### Density of states near the Fermi level and outward shift of the neighbours across point defects in crystals that contain tungsten, computed values

For 16 point defects in crystals that contain tungsten we computed the density of states near the Fermi level and outward shift of the neighbours with PBE in VASP 6.6.1, and the results are collected in the table.

```
crystal     crystal structure                                                                       defect  DOS within 0.4 eV of the Fermi level (states/eV per atom)  mean outward shift of neighbours (Å)
TiW                      Cmmm                                                 Ti vacancy, cell of 31 atoms                                                        1.2                                 -0.13
NbWB4                   P-6m2                                    B vacancy (site 5 of 6), cell of 47 atoms                                                        0.2                                 -0.08
NbW2Si6                  C2/m                                                  W vacancy, cell of 26 atoms                                                        0.3                                 -0.07
WB2                  P6_3/mmc                                    B vacancy (site 2 of 3), cell of 47 atoms                                                        0.3                                 -0.05
AgW3                     P2/m                                                 Ag vacancy, cell of 23 atoms                                                        0.7                                 -0.05
W2MoSi4Ge2                 Cm                          Si vacancy (next to 5 Ge and 5 W), cell of 26 atoms                                                        0.4                                 -0.03
WSiGe                    I4mm                                                  W vacancy, cell of 26 atoms                                                        0.2                                 -0.02
NbWMoSi6                 I4mm                    Si vacancy (next to 4 Mo, 5 Si and 1 W), cell of 35 atoms                                                        0.3                                 -0.02
ZrW2                 I4_1/amd  W-on-Zr antisite, −2.4% biaxial strain in the (001) plane, cell of 24 atoms                                                        0.5                                 -0.02
NbW2CN2                  P3m1                     C-on-N antisite (next to 3 Nb and 3 W), cell of 24 atoms                                                        0.2                                 -0.01
W4MoN5                  P-6m2                                                 Mo vacancy, cell of 39 atoms                                                        0.5                                  0.00
AlRuW                    P3m1                                                 Al vacancy, cell of 26 atoms                                                        0.6                                  0.01
W4Si7Ge                  Amm2                           Ge-on-W antisite (next to 10 Si), cell of 24 atoms                                                        0.3                                  0.05
TaWB2                    R-3m                                                  B vacancy, cell of 27 atoms                                                        0.3                                  0.05
Nb2WCN2                  P3m1                           Nb vacancy (next to 3 C and 3 N), cell of 23 atoms                                                        0.2                                  0.07
IrWO6                  P4/mmm                                   O vacancy (next to 2 Ir), cell of 31 atoms                                                        0.5                                  0.13
```

The outward shift of the neighbours spans the range from -0.13 Å for the Ti vacancy in TiW to 0.13 Å for the O vacancy in IrWO6. For this set of crystals there is no obvious connection between the density of states near the Fermi level and the outward shift of the neighbours.